## Crystals of space group R3m that contain germanium: lattice parameter a and density

This table holds calculated lattice parameter a and density for 12 crystals of space group R3m that contain germanium. The method was PW91, and the program was SIESTA. Mean atomic mass is a property of the formula, not an output of the calculations.

```
crystal     mean atomic mass (u)  a (Å)  density (g/cm³)
Ba4GeTe4Se                121.13  4.816            5.174
Sr4GeTe4Se                101.25  4.608            4.886
SiGe5Sn2                   78.58  4.236            4.836
TaCoSi2Ge2                 73.55  3.746            7.610
Si2GeSn2                   73.24  4.273            4.403
HfCoSi2Ge2                 73.14  3.773            7.290
Si2GeSn                    61.88  4.135            4.074
ZrCoSi2Ge2                 58.60  3.775            5.774
TiCoSi2Ge2                 51.37  3.736            5.353
ZnGeN2                     41.51  3.240            5.698
Mg2Zn2GeO5                 33.20  3.302            4.171
MgGeN2                     31.24  3.263            4.118
```

A higher mean atomic mass usually goes with a larger lattice parameter a in this table. The trend fails for TaCoSi2Ge2 against Si2GeSn. Mean atomic mass: 73.55 u and 61.88 u. Lattice parameter a: 3.746 Å and 4.135 Å. The lattice parameter a of TaCoSi2Ge2 is smaller despite the higher mean atomic mass. The lattice parameter a is largest for Ba4GeTe4Se and smallest for ZnGeN2. The two values are 4.816 Å and 3.240 Å. TiCoSi2Ge2 3.736 Å, ZrCoSi2Ge2 3.775 Å, HfCoSi2Ge2 3.773 Å. Here one element moves down its group, but the lattice parameter a neither rises nor falls all the way. Not every crystal here is known to be makeable. Some exist only on paper. These calculations do not settle that question.